### Crystals that contain caesium: effective electron mass and minimum direct gap

We calculate the effective electron mass and minimum direct gap of 12 crystals that contain caesium. We use GLLB-SC and run the calculations in GPAW. The table below shows the results. The geometries are those relaxed with PBEsol, not with the method used for the values. The formula fixes the mean atomic mass. The calculations do not produce it.

| crystal | electron mass (mₑ) | minimum direct gap (eV) | mean atomic mass (u) |
|---|---|---|---|
| CsBe2BO3F2 (R32) | 0.6 | 10.9 | 27.53 |
| CsF (rock salt) | 0.4 | 10.6 | 75.95 |
| CsCaBr3 (cubic perovskite) | 0.4 | 8.4 | 82.54 |
| CsAlO2 (Fd-3m) | 0.4 | 8.2 | 47.97 |
| Cs2NaYBr6 (Fm-3m) | 1.2 | 7.3 | 85.71 |
| Cs2AlAgF6 (Fm-3m) | 0.7 | 7.1 | 51.47 |
| Cs2HgCl4 (P2_1) | 0.9 | 5.3 | 86.89 |
| CsCu2Cl3 (Cmcm) | 0.5 | 4.7 | 61.06 |
| Cs2TeCl6 (Fm-3m) | 0.7 | 4.3 | 67.35 |
| CsCu2I3 (Cmcm) | 0.3 | 3.9 | 106.78 |
| CsGaSe3 (P2_1/c) | 0.7 | 3.2 | 87.91 |
| Cs2HfS3 (P2_1/m) | 0.8 | 3.1 | 90.08 |

The minimum direct gap and the mean atomic mass tend to move in opposite directions. A larger minimum direct gap usually goes with a lower mean atomic mass. Cs2AlAgF6 has a minimum direct gap of 7.1 eV and a mean atomic mass of 51.47 u. CsF has a larger minimum direct gap, 10.6 eV. Its mean atomic mass, 75.95 u, is nonetheless higher. This pair goes against the trend. Group the crystals. Those that contain fluorine (3 of them) average 9.5 eV in minimum direct gap. The remaining ones average 5.4 eV.